The table lists the Poisson's ratio and shear modulus of 10 crystals that contain yttrium, calculated with PET-MAD-S 1.6 in UPET 0.3.1.

```json
[
  {"crystal": "YZnAgP2 (P3m1)", "Poisson's ratio": 0.40, "shear modulus (GPa)": 17},
  {"crystal": "La2YCd3 (P-3m1)", "Poisson's ratio": 0.35, "shear modulus (GPa)": 17},
  {"crystal": "Rb2YTe2F (Cmmm)", "Poisson's ratio": 0.33, "shear modulus (GPa)": 13},
  {"crystal": "Y4AlGa3N8 (P-4)", "Poisson's ratio": 0.32, "shear modulus (GPa)": 57},
  {"crystal": "YZn (CsCl type)", "Poisson's ratio": 0.28, "shear modulus (GPa)": 34},
  {"crystal": "Y2GaBSb4 (Pm)", "Poisson's ratio": 0.24, "shear modulus (GPa)": 34},
  {"crystal": "YAl (CsCl type)", "Poisson's ratio": 0.23, "shear modulus (GPa)": 39},
  {"crystal": "YAs (rock salt)", "Poisson's ratio": 0.22, "shear modulus (GPa)": 53},
  {"crystal": "Y3MgN (Pm-3m)", "Poisson's ratio": 0.21, "shear modulus (GPa)": 52},
  {"crystal": "YN (rock salt)", "Poisson's ratio": 0.18, "shear modulus (GPa)": 121}
]
```

For most crystals in the table, a higher shear modulus corresponds to a lower Poisson's ratio. The trend is broken by Y4AlGa3N8 and YAl. With 57 GPa, Y4AlGa3N8 has a higher shear modulus than YAl with 39 GPa, but the Poisson's ratio of Y4AlGa3N8 (0.32) is higher than that of YAl (0.23).